### Crystals of the Cu3Au type and their density of states near the Fermi level and Fermi velocity

The table holds 6 crystals of the Cu3Au type. It lists their density of states near the Fermi level and Fermi velocity. SIESTA 5.4.2 was used to compute these with BLYP. The crystal structures were relaxed beforehand with PBE. The mean atomic mass is not a calculated result. It follows from the formula.

| crystal | DOS within 0.2 eV of the Fermi level (states/eV per atom) | mean atomic mass (u) | mean Fermi velocity (×10⁵ m/s) |
|---|---|---|---|
| FeNi3 | 0.742 | 58 | 3.3 |
| Mn3Ge | 1.163 | 59 | 1.9 |
| Fe3Ge | 0.750 | 60 | 2.7 |
| Zr3Al | 0.753 | 75 | 3.3 |
| Ag3Ge | 0.325 | 99 | 10.2 |
| ZrIr3 | 0.718 | 167 | 5.1 |

The Fermi velocity mostly falls as the density of states near the Fermi level grows. A few crystals may break this pattern. Zr3Al and Fe3Ge go against this tendency. Zr3Al has the higher density of states near the Fermi level, 0.753 states/eV per atom against 0.750 states/eV per atom. Yet its Fermi velocity is higher, 3.3 ×10⁵ m/s against 2.7 ×10⁵ m/s. Ag3Ge has the highest Fermi velocity in the table, at 10.2 ×10⁵ m/s. Mn3Ge has the lowest, at 1.9 ×10⁵ m/s.